For 13 crystals that contain gallium, the table gives the formation energy and mean nearest-neighbour distance, all calculated in SevenNet 0.13.0 at the SevenNet-0 level.

| crystal | structure | formation energy (eV/atom) | mean nearest-neighbour distance (Å) |
|---|---|---|---|
| LuYGa2O6 | P4/mmm | -2.42 | 2.0672 |
| TiGaO3 | R3c | -2.33 | 1.9672 |
| Zn3GaInO6 | R3m | -1.60 | 2.0008 |
| Al4GaAsP4 | R3m | -0.57 | 2.3858 |
| Ga4As3P | Cm | -0.37 | 2.4346 |
| Ga4As3P | P3m1 | -0.36 | 2.4424 |
| LiGa2Au | Heusler | -0.34 | 2.7714 |
| Mn3GaN | Pm-3m | -0.33 | 2.0462 |
| Ga3In3As5P | P1 | -0.28 | 2.5077 |
| GaIn4As5 | Imm2 | -0.25 | 2.6065 |
| MnGa | P4/mmm | -0.15 | 2.6458 |
| GaIn4Sb5 | Imm2 | -0.12 | 2.8059 |
| Al5Ga | C2/m | 0.01 | 2.8312 |

The mean nearest-neighbour distance and the formation energy mostly move together, so a larger mean nearest-neighbour distance usually means a higher formation energy. Ga4As3P (Cm) doesn't follow this tendency: its mean nearest-neighbour distance is larger than that of Mn3GaN (2.4346 Å against 2.0462 Å), yet its formation energy is lower (-0.37 eV/atom against -0.33 eV/atom). For the 3 crystals that contain oxygen, the mean formation energy comes to -2.12 eV/atom. The remaining crystals average -0.28 eV/atom.